**Crystals of three elements and their formation energy and minimum optical phonon frequency**

We calculated the formation energy and minimum optical phonon frequency of 17 crystals of three elements with MACE-MPA-0, using MACE, and the results are listed below.

| crystal | structure | formation energy (eV/atom) | min. optical phonon at Γ (cm⁻¹) |
|---|---|---|---|
| Co3Cu2Ru | Pmmm | 0.2135 | 78 |
| Sc2ZnO4 | R3m | −3.0312 | 90 |
| Sc2PBr3 | P4/mmm | −1.4040 | 34 |
| Sc2Sn2O7 | Fd-3m | −2.5550 | 32 |
| Hf3Nb2S10 | I4/mmm | −1.0081 | −52 |
| Na6CS | P-6m2 | 0.1180 | 54 |
| GeSn8C | Imm2 | 0.2890 | 17 |
| Mg3Zn2Se5 | C2/m | −0.9079 | 32 |
| AlGa5As6 | C222 | −0.3749 | 76 |
| ScIn5N6 | Pmm2 | −0.2234 | 59 |
| Mn2Co3Ni3 | P-4m2 | −0.0439 | 146 |
| NbAl6Mo2 | C222 | −0.2323 | −57 |
| TaMoN | P4/nmm | −0.8175 | 64 |
| In2CuAg | Pmm2 | 0.0997 | 37 |
| Hf5C4N | R-3m | −1.2212 | 74 |
| Fe2CoCu | Cmmm | 0.0856 | 114 |
| GaIn3As4 | Cm | −0.2618 | 47 |

Among these crystals, GeSn8C has the highest formation energy (0.2890 eV/atom) and Sc2ZnO4 the lowest (−3.0312 eV/atom). In this table there is no clear relation between minimum optical phonon frequency and formation energy.

In the table below, a negative phonon frequency stands for an imaginary one. An imaginary frequency means the structure is not stable in this form.